Calculations with PBE in VASP give the density and volume per atom of 8 crystals that contain arsenic, collected in the table. The column of mean atomic mass is derived from the formula alone.

| crystal | mean atomic mass (u) | density (g/cm³) | volume per atom (Å³) |
|---|---|---|---|
| AlAs3 (I4/mmm) | 62.94 | 5.5 | 18.89 |
| As2F (I4/mcm) | 56.28 | 5.5 | 17.10 |
| GaAs4 (Im-3m) | 73.88 | 5.5 | 22.34 |
| AlBAs2 (P-4m2) | 46.91 | 4.2 | 18.52 |
| Bi3As2 (P-3m1) | 155.36 | 8.6 | 30.05 |
| SnAsTe3 (P6_3/mmc) | 115.29 | 6.3 | 30.59 |
| YAs2 (rutile) | 79.58 | 4.2 | 31.43 |
| TiAsS3 (R3c) | 43.79 | 3.7 | 19.71 |

- Crystals with a higher mean atomic mass tend to have a larger volume per atom as well.
- The trend does not hold for As2F and TiAsS3. Although the mean atomic mass of As2F is higher (56.28 u versus 43.79 u), its volume per atom, 17.10 Å³, is smaller than that of TiAsS3, 19.71 Å³.
- YAs2 has the largest volume per atom in the table at 31.43 Å³, while As2F has the smallest at 17.10 Å³.

A slight overestimate of volume is common with PBE. The resulting densities therefore lie a little below experiment.